# Summary of lattice parameter a, maximum zone-centre phonon frequency without LO shift and density for crystals of space group P4/mmm

Calculated values of lattice parameter a, maximum zone-centre phonon frequency without LO shift and density are given below for 8 crystals of space group P4/mmm. All calculations used PBEsol and were run in the unnamed code.

```
crystal    a (Å)  max. phonon at Γ, no LO shift (cm⁻¹)  density (g/cm³)
TaPt       2.790                                 162.3           19.667
AlInAu6    4.108                                 196.8           15.962
AlInIr6    3.881                                 283.6           18.418
Al3RhIr2   2.984                                 428.1           11.849
GdBi2ClO4  3.867                                 524.9            8.440
Ba2HfTiO6  4.081                                 708.5            7.355
K2TaNbO6   3.986                                 818.9            5.874
Ti2AlAuO6  3.794                                 893.0            6.339
```

On the whole, crystals with a higher maximum zone-centre phonon frequency without LO shift have a lower density. This does not hold for every pair. AlInIr6 has the higher maximum zone-centre phonon frequency without LO shift (283.6 cm⁻¹ against 196.8 cm⁻¹ for AlInAu6), yet its density is higher: 18.418 g/cm³ against 15.962 g/cm³. At the top of the range for maximum zone-centre phonon frequency without LO shift is Ti2AlAuO6, with 893.0 cm⁻¹. At the bottom is TaPt, with 162.3 cm⁻¹.